Logged here are 8 crystals of space group Cc that contain selenium with their electronic permittivity, lattice parameter c and band gap, computed at the r2SCAN level using the unnamed code.

\begin{tabular}{lrrr}
\hline
crystal & electronic relative permittivity & c (Å) & band gap (eV) \\
\hline
BeCd2Se3 & 6.29 & 6.978 & 1.78 \\
In2Se3 & 6.61 & 7.751 & 1.49 \\
MgCd2Se3 & 5.54 & 7.438 & 1.74 \\
Ca2MgSe3 & 3.86 & 7.660 & 3.50 \\
MgZnSeS & 4.85 & 6.895 & 2.92 \\
MgZnTeSe & 5.77 & 7.344 & 2.37 \\
Ga2TeSeS & 6.07 & 7.216 & 2.26 \\
In2SeS2 & 5.80 & 7.484 & 1.93 \\
\hline
\end{tabular}

By and large, the band gap falls as the electronic permittivity rises. Crystals whose electronic permittivity is higher tend to have a band gap that is smaller. Compare Ga2TeSeS and MgCd2Se3. Although Ga2TeSeS has the higher electronic permittivity (6.07, with 5.54 for MgCd2Se3), its band gap is larger, at 2.26 eV against 1.74 eV.